Crystals that contain zinc, calculated effective hole mass and effective electron mass

For 10 crystals that contain zinc, effective hole mass and effective electron mass were calculated with mBJ using VASP and are tabulated below. The crystal structures had been relaxed with PBEsol before these calculations. The mean atomic mass requires no calculation, only the formula.

```
crystal           mean atomic mass (u)  hole mass (mₑ)  electron mass (mₑ)
ZnSe (wurtzite)                     72             0.4                0.20
Zn3TeSeS (P3m1)                     72             0.4                0.23
Zn7Se3S4 (R3m)                      59             0.6                0.24
Zn3SeS2 (I-4m2)                     57             0.5                0.24
Zn3CdO4 (P-43m)                     47             0.9                0.31
ZnSnS2 (Pm)                         62             0.6                0.38
HfZnO3 (R-3c)                       58             2.0                0.46
MgZn4CdO6 (P3m1)                    41             1.4                0.49
Mg4ZnSnO6 (P2/m)                    31             1.7                0.60
Zn2CdSnO4 (Imm2)                    53             0.5                0.71
```

A larger effective electron mass tends to go with a lower mean atomic mass, with some exceptions. ZnSnS2 is an exception: its effective electron mass is larger than that of Zn3SeS2 (0.38 mₑ against 0.24 mₑ), yet its mean atomic mass is higher (62 u against 57 u). The largest effective electron mass belongs to Zn2CdSnO4, at 0.71 mₑ. The smallest effective electron mass belongs to ZnSe, at 0.20 mₑ.